# Computed band gap and volume per atom for crystals that contain gallium

What follows are the calculated band gap and volume per atom of 8 crystals that contain gallium. The method was LAK, and the program was VASP 6.6.1. The mean atomic mass needs no simulation. Each formula determines it.

| crystal | mean atomic mass (u) | band gap (eV) | volume per atom (Å³) |
|---|---|---|---|
| Sc2GaN3 (C2/m) | 33.6 | 1.457 | 11.037 |
| AlGaIn2As4 (P3m1) | 78.3 | 0.515 | 26.794 |
| GaIn3N4 (R-3m) | 58.8 | 0.870 | 12.130 |
| YGa2 (P6/mmm) | 76.1 | 0.000 | 21.526 |
| Sc2AlGaO6 (R3) | 28.3 | 5.014 | 10.594 |
| Al3Ga2Sb4As (Cm) | 78.2 | 0.938 | 29.259 |
| Ga2BP3 (I-4m2) | 40.5 | 1.284 | 17.709 |
| GaIr (CsCl type) | 131.0 | 0.000 | 14.252 |

Crystals that contain aluminium number 3 here. They have a mean band gap of 2.156 eV, while the others have one of 0.722 eV. The band gap and the mean atomic mass mostly pull in opposite directions. A larger band gap usually comes with a lower mean atomic mass. AlGaIn2As4 and YGa2 go against this tendency. AlGaIn2As4 has the larger band gap, 0.515 eV against 0.000 eV. Yet its mean atomic mass is higher, 78.3 u against 76.1 u.